Maximum gap near the Fermi level and maximum atomic spin moment in a set of point defects in crystals that contain magnesium

This section reports calculated values of the maximum gap near the Fermi level and maximum atomic spin moment for 9 point defects in crystals that contain magnesium. All calculations were carried out in the unnamed plane-wave code at the r2SCAN+rVV10 level. Prior to these calculations, the structures had been relaxed with r2SCAN.

| crystal | crystal structure | defect | max. gap near the Fermi level (eV) | max. spin moment of an atom (μB) |
|---|---|---|---|---|
| MgCo2O4 | spinel | Co vacancy, cell of 27 atoms | 0.238 | 0.37 |
| MgSe | wurtzite | Sb-doped, cell of 48 atoms | 1.694 | 0.35 |
| Mg2CdSe3 | Cc | P-doped, cell of 36 atoms | 1.601 | 0.45 |
| MgZnO2 | P3m1 | Zn vacancy (site 3 of 3), cell of 47 atoms | 3.093 | 0.28 |
| Mg2InSbN4 | Pmn2_1 | Ag-doped, cell of 64 atoms | 0.639 | 0.26 |
| MgO | wurtzite | 4.17% N | 1.953 | 0.62 |
| MgCdSiSnO6 | R3 | Mg vacancy, cell of 69 atoms | 2.993 | 0.12 |
| MgTi2O5 | Cmcm | Cu-doped, cell of 48 atoms | 1.260 | 0.70 |
| MgV2O6 | Amm2 | N-doped, cell of 36 atoms | 0.835 | 0.52 |

Of all crystals listed, the Zn vacancy in MgZnO2 shows the largest maximum gap near the Fermi level (3.093 eV). At the other end of the range stands the Co vacancy in MgCo2O4, with 0.238 eV. For the crystals considered here, the maximum atomic spin moment and the maximum gap near the Fermi level vary largely independently of each other.